### Table of density, mean nearest-neighbour distance, Fermi velocity and formation energy: crystals that contain cadmium

The table lists density, mean nearest-neighbour distance, Fermi velocity and formation energy for 12 crystals that contain cadmium. All values were calculated with AM05 in SIESTA.

```
crystal   structure  density (g/cm³)  mean nearest-neighbour distance (Å)  mean Fermi velocity (×10⁵ m/s)  formation energy (eV/atom)
YCdAu2      Heusler           12.388                                 2.96                            7.32                     -0.6928
CdCuO2       P4/mmm            7.627                                 2.05                            5.77                     -0.8064
Cd2NF          R-3m            7.415                                 2.38                            2.27                     -0.5607
CdSe      rock salt            7.042                                 2.83                            3.82                     -0.4889
CdSnSbCl       Amm2            6.299                                 2.94                            7.57                     -0.2517
Cd2SbCl        R-3m            6.049                                 2.94                            7.06                     -0.2366
Cd2AsCl        R-3m            5.976                                 2.79                            5.98                     -0.3375
Cd2PCl         R-3m            5.514                                 2.72                            5.38                     -0.3374
CdGeN2         R-3m            5.459                                 1.88                            2.64                      0.6185
CdCuS2         P3m1            4.792                                 2.33                            3.54                     -0.2492
CdSiN2         R-3m            4.601                                 1.81                            2.48                      0.3073
NaCd      CsCl type            4.506                                 3.19                           10.40                      0.0184
```

NaCd has the highest Fermi velocity in the table, 10.40 ×10⁵ m/s. Cd2NF has the lowest, 2.27 ×10⁵ m/s. The table shows a tendency: a higher Fermi velocity goes mostly with a larger mean nearest-neighbour distance. The tendency does not always hold. For CdCuO2, the Fermi velocity is higher than for Cd2NF (5.77 ×10⁵ m/s against 2.27 ×10⁵ m/s), and still its mean nearest-neighbour distance is smaller (2.05 Å against 2.38 Å). Cd2PCl 5.38 ×10⁵ m/s, Cd2AsCl 5.98 ×10⁵ m/s, Cd2SbCl 7.06 ×10⁵ m/s. Down the group, the Fermi velocity rises at each step. Split the table into the 3 crystals that contain nitrogen and the rest. The mean Fermi velocity is 2.46 ×10⁵ m/s in the first group and 6.32 ×10⁵ m/s in the second.